Crystals with the Heusler structure: lattice parameter a and longitudinal speed of sound

The table lists lattice parameter a and longitudinal speed of sound for 12 crystals with the Heusler structure. All values were calculated with HSE06 in the unnamed plane-wave code.

```
crystal,a (Å),longitudinal speed of sound (km/s)
LiCo2Si,5.3820,7.75
V2CrFe,5.7035,7.75
V2FeMo,5.8806,7.10
Al2CoNi,5.7535,6.92
Al2NiCu,5.8310,6.38
FeCo2Ge,5.7187,6.21
V2FeW,5.9108,6.18
Al2NiAg,6.0605,5.43
TaW2Mo,6.3713,5.22
GaFeCo2,5.7649,4.69
TiTaW2,6.3905,4.51
FeCo2Pb,6.1323,4.01
```

In most cases, the crystal with the larger lattice parameter a has the lower longitudinal speed of sound. V2FeMo and FeCo2Ge go against this tendency. V2FeMo has the larger lattice parameter a of the two (5.8806 Å against 5.7187 Å). Yet its longitudinal speed of sound is higher: 7.10 km/s against 6.21 km/s. Another case is V2FeW compared with GaFeCo2. V2FeW has the larger lattice parameter a of the two, 5.9108 Å, while GaFeCo2 has 5.7649 Å. However, the longitudinal speed of sound of V2FeW is 6.18 km/s, which is higher than the value for GaFeCo2, 4.69 km/s. Of the crystals listed, 3 contain vanadium. Their mean longitudinal speed of sound is 7.01 km/s, against 5.68 km/s for the others.